Calculated maximum gap near the Fermi level and change in volume per atom for niobium-doped crystals

Calculations with PBEsol in VASP gave the maximum gap near the Fermi level and change in volume per atom listed here. The table holds 8 niobium-doped crystals.

| crystal | crystal structure | defect | max. gap near the Fermi level (eV) | change in volume (%) |
|---|---|---|---|---|
| Zr3TiO8 | I-42m | Nb-doped, cell of 48 atoms | 2.84 | -0.588 |
| Ba2ZrTiO6 | Fm-3m | Nb-doped, cell of 40 atoms | 2.36 | 1.063 |
| WSnO5 | Pmc2_1 | Nb-doped, cell of 28 atoms | 0.54 | -0.250 |
| K2WO4 | C2/m | Nb-doped, cell of 28 atoms | 4.31 | 0.911 |
| TaCuS3 | Pnma | Nb-doped, cell of 40 atoms | 0.30 | -0.112 |
| NaLiTa2O6 | R3 | Nb-doped, cell of 40 atoms | 3.23 | -0.030 |
| LuScTa2O8 | P2 | Nb-doped, cell of 24 atoms | 3.83 | -0.153 |
| MgWO4 | P2/c | Nb-doped, cell of 24 atoms | 3.32 | 0.964 |

Nb-doped K2WO4 has the largest maximum gap near the Fermi level, at 4.31 eV. Nb-doped TaCuS3 has the smallest, at 0.30 eV. Change in volume per atom does not tell us much about maximum gap near the Fermi level here. There is no clear pattern.